### Calculated distance to the site's neighbours and change in volume per atom for point defects in crystals that contain aluminium

This memo reports distance to the site's neighbours and change in volume per atom for 12 point defects in crystals that contain aluminium. All values come from SevenNet-0 calculations in SevenNet.

```
crystal	crystal structure	defect	mean distance to neighbours (Å)	change in volume (%)
Al4SbAs3	Pmm2	Bi-doped, cell of 32 atoms	2.73	0.5
Sc2AlGaIn2N6	Pmm2	Cd-doped, cell of 24 atoms	2.38	0.5
Al4NiRu	R-3m	Co-doped, cell of 24 atoms	2.44	-1.5
InAlSb2	Cm	12.5% Hf	2.80	-0.1
Al4Ag3	R3m	Ga-doped, cell of 28 atoms	2.90	0.4
Al2Cu	antifluorite	25% Co	2.44	-0.2
Al12CuRu	Amm2	Ga-doped, cell of 56 atoms	2.89	0.4
AlInO3	R3c	Zn-doped, cell of 40 atoms	2.19	-0.8
Al4CuRu	R-3m	Si-doped, cell of 24 atoms	2.46	-0.8
ScAlInN3	P-3m1	Pb-doped, cell of 48 atoms	2.40	1.7
AlCu3	Cu3Au type	Sn-doped, cell of 32 atoms	2.72	2.8
Al5Ni2	I4/mmm	10% Zn	2.56	-0.4
```

In this set the change in volume per atom does not follow the distance to the site's neighbours in any clear way. The distance to the site's neighbours hardly separates Bi-doped Al4SbAs3 (2.73 Å) from Sn-doped AlCu3 (2.72 Å), while the change in volume per atom does: 0.5 % against 2.8 %.